# Volume per atom, density and band gap of crystals of space group P6_222, a worked exercise

Here 7 crystals of space group P6_222 are set out with their volume per atom, density and band gap. None of these figures is measured: each was computed with PBE in VASP.

```
crystal  volume per atom (Å³)  density (g/cm³)  band gap (eV)
SiS2                   26.868            1.899          1.863
SiO2                   14.026            2.371          5.538
SiSe2                  32.664            3.152          0.785
LaAl2P                 22.069            4.211          0.000
CrSi2                  11.876            5.042          0.349
NbSi2                  14.712            5.609          0.000
LaZn2B                 19.038            6.116          0.000
```

As a general tendency, where the band gap is larger, the density is lower. Compare SiO2 with SiS2: SiO2 has the larger band gap, 5.538 eV as against 1.863 eV, and yet its density (2.371 g/cm³) is higher than that of SiS2 (1.899 g/cm³).